Listed below are 11 crystals that contain oxygen and their maximum atomic spin moment and formation energy, each computed in VASP 6.6.1 with PBEsol.

| crystal | structure | max. spin moment of an atom (μB) | formation energy (eV/atom) |
|---|---|---|---|
| AlCuSn2O6 | Pmm2 | 0.10 | -1.49 |
| NiSiBi2O6 | R3 | 1.56 | -1.59 |
| Li2FeCoO4 | R-3m | 0.95 | -1.62 |
| MgMnO2 | P4/mmm | 2.90 | -1.81 |
| MoO2 | P4_2/mnm | 1.66 | -1.84 |
| SrRuO3 | I4/mcm | 1.09 | -1.91 |
| NbVO4 | C2/c | 1.55 | -2.55 |
| CeGdCuO4 | Cmcm | 6.78 | -2.79 |
| GdNbO4 | I4_1/amd | 6.79 | -3.15 |
| Hf2TiVO8 | Cmm2 | 0.92 | -3.16 |
| ZrHfTiNbO8 | Pm | 0.48 | -3.21 |

The smallest maximum atomic spin moment was calculated for AlCuSn2O6, 0.10 μB, whereas GdNbO4 reaches the largest maximum atomic spin moment in the set, 6.79 μB. No tendency linking the formation energy to the maximum atomic spin moment could be identified from these data. A comparison of GdNbO4 and Hf2TiVO8 shows that a similar formation energy (-3.15 eV/atom, -3.16 eV/atom) does not imply a similar maximum atomic spin moment (6.79 μB, 0.92 μB). It cannot be concluded from these calculations that all of the crystals can be prepared, and some of them exist only on paper.